Band gap and Young's modulus of crystals of space group Cmmm

We ran PBE calculations in VASP for 10 crystals of space group Cmmm. The table shows the resulting band gap and Young's modulus.

```
crystal    band gap (eV)  Young's modulus (GPa)
HfSi2SnO8            2.6                 320.48
KLiTa2O6             2.2                 254.02
Sc4AlInN6            0.5                 335.61
Mg3HgO4              0.7                 146.98
Ni3Pd                0.0                 214.41
LiZr2InNi            0.0                  96.02
BaSrHf2O6            3.6                 241.40
Hf4CN                0.0                 258.09
Li4BrCl3             5.4                  46.93
NbWO4                0.0                 314.39
```

For KLiTa2O6 and Hf4CN, the Young's modulus is close: 254.02 GPa versus 258.09 GPa. The band gap is not close: 2.2 eV versus 0.0 eV. Young's modulus and band gap seem unrelated in this set of crystals. Neither follows the other in a clear way.